Calculated mean nearest-neighbour distance, work function and surface energy of films with (001) faces

Below are PBEsol values of mean nearest-neighbour distance, work function and surface energy for 6 films with (001) faces, all calculated with GPAW 26.7.0.

| crystal | crystal structure | film | mean nearest-neighbour distance (Å) | work function (eV) | surface energy (J/m²) |
|---|---|---|---|---|---|
| Co2SiGe(001) | P2_1 | 4.5 Å | 2.27 | 4.69 | 2.159 |
| ScP(001) | rock salt | 10.5 Å | 2.59 | 4.45 | 0.895 |
| LuBi(001) | rock salt | 15.3 Å | 3.02 | 4.08 | 0.594 |
| Ga(001) | Cmce | 6.7 Å | 2.69 | 4.27 | 0.573 |
| NiO(001) | rock salt | 10.2 Å | 1.98 | 4.41 | 0.475 |
| ScSe(001) | rock salt | 10.8 Å | 2.68 | 3.31 | 0.442 |

In most cases, the larger the work function, the smaller the mean nearest-neighbour distance. Exceptions exist. One is Co2SiGe(001), whose work function of 4.69 eV is larger than the 4.41 eV of NiO(001), while its mean nearest-neighbour distance of 2.27 Å is larger than the 1.98 Å of NiO(001). The mean nearest-neighbour distance is largest for LuBi(001), at 3.02 Å, and smallest for NiO(001), at 1.98 Å. ScP(001) and NiO(001) have nearly the same work function, 4.45 eV and 4.41 eV, but their mean nearest-neighbour distance differs clearly, 2.59 Å against 1.98 Å.